The table lists electron affinity and surface energy for 18 films with (100) faces. We compute all values with LDA in VASP 6.6.1.

```
crystal          crystal structure    film  electron affinity (eV)  surface energy (J/m²)
Sr2HfSnO6(100)                I4/m  11.3 Å                    3.57                    1.5
Ga2S3(100)                    Imm2   9.1 Å                    4.29                    0.6
GaInSb2(100)                Pmn2_1   4.4 Å                    4.01                    0.5
BaZrGe2(100)                Pmn2_1   3.9 Å                    2.84                    0.9
ZrHfO4(100)                   Pmmn   7.1 Å                    2.61                    1.4
HfO2(100)                 P4_2/nmc   7.1 Å                    2.44                    1.4
TiO2(100)                     C2/m  11.5 Å                    5.05                    1.0
Li2LuCl5(100)                 I4/m  12.1 Å                    4.23                    0.5
NaAg2SbS4(100)               I-42m   6.1 Å                    4.07                    0.4
Al3As2P(100)                 I-4m2   3.9 Å                    3.98                    0.8
LiAgS(100)                    Cmcm   4.5 Å                    3.46                    0.4
AlGaO3(100)                   C2/m   5.8 Å                    3.88                    0.9
CuAsS(100)                    Pnma   5.6 Å                    4.41                    0.6
Sc3Ga2N5(100)                 C2/m  13.9 Å                    4.08                    1.9
GaAlP2(100)                  P-4m2   9.6 Å                    4.83                    1.0
Al2Ga2InP5(100)               Imm2   5.8 Å                    5.35                    1.0
Mg3Zn2O5(100)                 C2/m   8.6 Å                    4.35                    2.9
SiGeO4(100)                 Pmn2_1   8.3 Å                    5.83                    2.6
```

A close match in electron affinity (4.07 eV for NaAg2SbS4(100), 4.08 eV for Sc3Ga2N5(100)) goes with a clear difference in surface energy (0.4 J/m² against 1.9 J/m²). For this set, knowing the electron affinity tells us little about the surface energy. For the 7 entries that contain oxygen, the mean surface energy comes to 1.7 J/m². The other entries give 0.8 J/m².